## Calculated band gap, mean nearest-neighbour distance and electron affinity of films that contain sulfur

I calculated the band gap, mean nearest-neighbour distance and electron affinity of 10 films that contain sulfur with PBEsol, running the unnamed code, and set out the values in the table below.

```
crystal             crystal structure    film  band gap (eV)  mean nearest-neighbour distance (Å)  electron affinity (eV)
SrSO3(010)                     P2_1/m   7.9 Å          3.973                                1.732                    1.77
Cu2GeS3(100)                     Imm2   9.4 Å          0.262                                2.216                    4.92
Ag2S3(100)                       Fdd2   9.0 Å          0.735                                2.231                    4.72
WPbS4(001)                     I4_1/a  11.6 Å          0.873                                2.312                    5.21
Mg2SnS3(10-10)                  P-3m1   6.6 Å          1.811                                2.432                    3.89
CdS(110)                  zinc blende   6.2 Å          1.748                                2.468                    4.12
MgCd5SeS5(10-10)                 P31m  12.4 Å          1.790                                2.474                    4.32
In2S3(10-10)                     R-3c   7.6 Å          1.479                                2.474                    4.83
ZnCd2Hg3Te3S3(010)                 Cm  19.5 Å          0.169                                2.509                    5.01
Ge3TeSeS(11-20)                  P3m1   9.9 Å          0.545                                2.510                    4.20
```

Looking down the table, I see that the crystals with a larger band gap mostly show a smaller electron affinity. I note an exception in In2S3(10-10) and Ge3TeSeS(11-20). Although In2S3(10-10) has a larger band gap (1.479 eV) than Ge3TeSeS(11-20) (0.545 eV), its electron affinity of 4.83 eV is larger than the 4.20 eV found for Ge3TeSeS(11-20). A further exception concerns WPbS4(001) and Cu2GeS3(100): WPbS4(001) has the larger band gap (0.873 eV against 0.262 eV), yet its electron affinity of 5.21 eV is larger than the 4.92 eV of Cu2GeS3(100). The band gap ranges from 0.169 eV for ZnCd2Hg3Te3S3(010) to 3.973 eV for SrSO3(010).